Listed here are the volume per atom and elastic constant C13 of 9 crystals of space group R3m that contain phosphorus. All values were obtained from r2SCAN calculations run in the unnamed plane-wave code.

| crystal | volume per atom (Å³) | C13 (GPa) |
|---|---|---|
| AlIn3Sb3P | 31.08 | 27.69 |
| GaInSbP | 27.44 | 29.49 |
| InBSbP | 21.91 | 34.48 |
| GaInP2 | 22.99 | 39.55 |
| ZnAlPSe | 21.48 | 41.24 |
| In3BAs2P2 | 23.50 | 41.38 |
| GaBP2 | 15.84 | 47.70 |
| Al2PN | 15.02 | 61.10 |
| Ti2InNi2P | 15.39 | 96.07 |

The highest elastic constant C13 in the table is found for Ti2InNi2P (96.07 GPa), and the lowest elastic constant C13 for AlIn3Sb3P (27.69 GPa). Volume per atom and elastic constant C13 run roughly against each other: the crystals with a larger volume per atom mostly have a lower elastic constant C13. An exception is found for In3BAs2P2 and InBSbP: In3BAs2P2 has the larger volume per atom of the two (23.50 Å³ against 21.91 Å³), yet its elastic constant C13 is higher (41.38 GPa against 34.48 GPa). When only the 3 crystals that contain antimony are considered, the mean elastic constant C13 is 30.55 GPa. The rest average 54.51 GPa.

These results say nothing about whether all the crystals can be produced. Some of them are purely hypothetical.